Calculations with PBE in CP2K 2026.2 gave the shear modulus and elastic constant C13 of 8 crystals that contain germanium. The table below shows the results. Unlike the other values, the mean atomic mass follows directly from the formula.

```
crystal     structure  shear modulus (GPa)  C13 (GPa)  mean atomic mass (u)
BaCaZn2Ge2      P-6m2                   29         17                 75.57
Ge3Se2S        I4/mmm                   38          9                 67.98
BaSrZn2Ge2      P-6m2                   29         14                 83.50
Ge3Sn           P-6m2                   34         20                 84.15
NiPtSiGe         P4mm                   50        105                 88.62
ZrGeO4          I-4m2                   51        121                 37.98
WSiGe            I4mm                  150         88                 94.85
Mg2HfGeO6          R3                   79         71                 39.57
```

The lowest elastic constant C13 is found for Ge3Se2S, with 9 GPa. The highest is found for ZrGeO4, with 121 GPa. The elastic constant C13 and the shear modulus tend to rise together. A higher elastic constant C13 usually goes with a higher shear modulus. BaCaZn2Ge2 and Ge3Se2S are an exception. BaCaZn2Ge2 has the higher elastic constant C13 (17 GPa against 9 GPa). Yet its shear modulus is lower, at 29 GPa against 38 GPa.